Calculated effective hole masses for crystals that contain titanium

Using FLEUR MaX-R8.1 and PBEsol, I worked out the effective hole masses of 9 crystals that contain titanium. The results are gathered in the table. The geometries were relaxed beforehand, using r2SCAN. I include the mean atomic mass for reference. It depends only on the formula.

```
crystal	hole mass (mₑ)	mean atomic mass (u)
HfTiPb2O6 (Fm-3m)	0.44	73.7
ZrTiPb2O6 (P4/mmm)	0.45	64.9
BaTiSO2 (P4/mmm)	0.61	49.9
LiTiAlPd (F-43m)	1.18	47.1
Zr3TiO8 (P4/mmm)	0.64	37.5
TiZnN2 (P3m1)	0.41	35.3
Ca2ZrTiO6 (Fm-3m)	1.22	31.5
Ti2SiGeO8 (Immm)	1.65	27.0
MgTiO3 (R3c)	1.84	24.0
```

If I sort the table by effective hole mass, MgTiO3 comes out on top at 1.84 mₑ and TiZnN2 at the bottom at 0.41 mₑ. The effective hole mass and the mean atomic mass largely move against each other: the larger the one, the lower the other, as a rule. The tendency does not hold for BaTiSO2 compared with TiZnN2. Although the effective hole mass of BaTiSO2 is larger (0.61 mₑ against 0.41 mₑ), its mean atomic mass, 49.9 u, is higher than the 35.3 u of TiZnN2.